**Formation energy and density in a set of crystals that contain cobalt**

The formation energy and density shown for the following 17 crystals that contain cobalt were obtained by calculation, with PET-OMat-S as the method and UPET as the code.

| crystal | structure | formation energy (eV/atom) | density (g/cm³) |
|---|---|---|---|
| Cd4Co3 | C2/m | 0.2856 | 8.679 |
| FeCo2Ni4 | R-3m | -0.0013 | 8.886 |
| In4CoCu3 | P3m1 | 0.2736 | 7.822 |
| CoPd4PtSi3 | Pm | -0.5545 | 10.034 |
| Mn3Co3Ge2 | Amm2 | -0.0798 | 8.422 |
| CoRh | R-3m | 0.0721 | 10.555 |
| Co2RuSi6 | Immm | -0.3727 | 5.193 |
| Co2Ni | CdI2 type | 0.0055 | 9.048 |
| CoBC | P-6m2 | 0.2803 | 5.879 |
| CoAu3 | Cu3Au type | 0.2064 | 16.309 |
| CoNi4Si10 | I4/mmm | -0.3864 | 4.835 |
| Ti4Fe3Co | Im-3m | -0.4133 | 6.692 |
| TiCo4Ni3Si4 | Pm | -0.4802 | 6.991 |
| Co2C | Pnnm | 0.0777 | 7.874 |
| Co2Pd2SiGe | Pm | -0.3779 | 9.094 |
| CoNi3Si4 | Pm | -0.4960 | 5.996 |
| CoPd | C2/m | 0.0512 | 10.310 |

There is no clear connection between the density and the formation energy of these crystals.